For 8 point defects in crystals that contain tungsten, the substitution energy, distance to the site's neighbours and density of states near the Fermi level were calculated with HSE06 in the unnamed code, and the results are collected below.

| crystal | crystal structure | defect | substitution energy (eV) | mean distance to neighbours (Å) | DOS within 0.4 eV of the Fermi level (states/eV per atom) |
|---|---|---|---|---|---|
| WSi2 | I4/mmm | Ca-doped, cell of 27 atoms | 4.23 | 2.72 | 0.151 |
| W | bcc | Li-doped, cell of 32 atoms | 1.87 | 2.74 | 0.320 |
| Al2WMo5 | P-4m2 | Ti-doped, cell of 32 atoms | −0.70 | 2.86 | 0.324 |
| WN | WC type | Rh-doped, cell of 36 atoms | −0.80 | 2.34 | 0.342 |
| W2B | I4/mcm | Nb-doped, cell of 24 atoms | −0.60 | 2.77 | 0.406 |
| Ir3W | P6_3/mmc | Ag-doped, cell of 24 atoms | 2.59 | 2.76 | 0.438 |
| Ta4Ru3W | I4/mmm | Zr-doped, cell of 32 atoms | −0.55 | 2.77 | 0.517 |
| Rh3W | P6_3/mmc | Ta-doped, cell of 24 atoms | −1.75 | 2.72 | 0.520 |

At 2.86 Å, the distance to the site's neighbours of Ti-doped Al2WMo5 is the largest in the table. At the other end stands Rh-doped WN, whose distance to the site's neighbours of 2.34 Å is the smallest. Sorting the crystals by distance to the site's neighbours leaves their density of states near the Fermi level without any recognisable pattern. The comparison of Li-doped W with Ta-doped Rh3W shows that a similar distance to the site's neighbours (2.74 Å and 2.72 Å) does not imply a similar density of states near the Fermi level (0.320 states/eV per atom and 0.520 states/eV per atom).

We treat the defects as neutral, and their energies are taken relative to the pure elements with which atoms are exchanged.